## A comparison of outward shift of the neighbours, defect formation energy and maximum shift of a host atom in tungsten vacancies

This table reports calculated outward shift of the neighbours, defect formation energy and maximum shift of a host atom for 8 tungsten vacancies. All values come from MACE-MPA-0 calculations performed in MACE.

| crystal | crystal structure | defect | mean outward shift of neighbours (Å) | defect formation energy (eV) | max. shift of a host atom (Å) |
|---|---|---|---|---|---|
| WTeSe | – | W vacancy, sheet, cell of 35 atoms | -0.077 | 1.332 | 0.21 |
| WN | WC type | W vacancy, cell of 35 atoms | 0.028 | -0.417 | 0.09 |
| Nb2W3 | Fmmm | W vacancy (14-fold site), cell of 34 atoms | -0.016 | 3.777 | 0.04 |
| Ni3W2Si | P6_3/mmc | W vacancy, cell of 35 atoms | 0.002 | 2.648 | 0.08 |
| W2MoSi6 | Fmmm | W vacancy, cell of 26 atoms | -0.009 | 2.889 | 0.03 |
| W2MoN3 | P-6m2 | W vacancy, +2% biaxial strain in the (0001) plane, cell of 23 atoms | 0.017 | -0.351 | 0.13 |
| TaW5Mo2 | Pm | W vacancy (next to 1 Mo, 1 Ta and 6 W), cell of 31 atoms | -0.022 | 3.733 | 0.05 |
| Al8CuPtW2 | P4/mmm | W vacancy (next to 8 Al and 2 Pt), cell of 23 atoms | -0.044 | 0.850 | 0.18 |

On the whole, a higher defect formation energy is accompanied by a smaller maximum shift of a host atom. One departure from the trend concerns the W vacancy in WTeSe and the W vacancy in WN. With 1.332 eV against -0.417 eV, the W vacancy in WTeSe has the higher defect formation energy, but its maximum shift of a host atom (0.21 Å) is larger than that of the W vacancy in WN (0.09 Å). Of all entries, the W vacancy in Nb2W3 has the highest defect formation energy and the W vacancy in WN the lowest defect formation energy, at 3.777 eV and -0.417 eV respectively.